### Calculated maximum atomic spin moment, maximum gap near the Fermi level and substitution energy for arsenic-doped crystals

Below are 6 arsenic-doped crystals. For each one, the table gives maximum atomic spin moment, maximum gap near the Fermi level and substitution energy. The values come from r2SCAN calculations in VASP.

| crystal | crystal structure | defect | max. spin moment of an atom (μB) | max. gap near the Fermi level (eV) | substitution energy (eV) |
|---|---|---|---|---|---|
| MgO | rock salt | As-doped, cell of 54 atoms | 0.385 | 3.6 | 9.093 |
| Mg3TeSeS | Imm2 | As-doped, cell of 30 atoms | 0.338 | 1.8 | 3.011 |
| Mg2CdSe3 | Cc | As-doped, cell of 36 atoms | 0.320 | 1.5 | 2.879 |
| Hg3S2Cl2 | I2_13 | As-doped, cell of 28 atoms | 0.305 | 1.0 | 1.438 |
| Zn2CdS3 | I-4m2 | As-doped, cell of 30 atoms | 0.289 | 1.2 | 2.459 |
| Ga2Ag2Te3S | C2 | As-doped, cell of 32 atoms | 0.236 | 0.6 | 0.974 |

In this table, maximum gap near the Fermi level and substitution energy give the same order of crystals, without exception. The highest substitution energy in the table belongs to As-doped MgO. The lowest belongs to As-doped Ga2Ag2Te3S. Split the table in two. The 3 crystals that contain magnesium have a mean substitution energy of 4.994 eV. The rest have a mean of 1.624 eV.

Two conventions apply. The defects are neutral, and atoms are exchanged with the pure elements.